### Crystals of three elements: longitudinal speed of sound and volume per atom

The table lists the longitudinal speed of sound and volume per atom of 9 crystals of three elements. All values were calculated with PBE+D3(BJ) in CP2K.

```
crystal,structure,longitudinal speed of sound (km/s),volume per atom (Å³)
BPO4,I-4,7.439,10.491
B2SbAs,P-4m2,6.645,15.670
SrSnO3,cubic perovskite,6.476,13.912
AlInP2,R3m,5.849,22.875
Al4Sb3As,P-43m,4.929,27.537
Al4BiSb3,Pmm2,4.367,29.858
AlInSe3,P6_3/mmc,4.249,24.347
Sr3BiP,Pm-3m,3.813,37.583
K3LiI4,Pm-3m,2.730,39.591
```

- The volume per atom of K3LiI4 is the largest in this set, at 39.591 Å³. At the other end, BPO4 has a volume per atom of 10.491 Å³.
- Crystals with a larger volume per atom tend to have a lower longitudinal speed of sound. The trend is not strict.
- B2SbAs and SrSnO3 run against this trend. B2SbAs has the larger volume per atom (15.670 Å³ against 13.912 Å³). Yet its longitudinal speed of sound is higher, at 6.645 km/s against 6.476 km/s.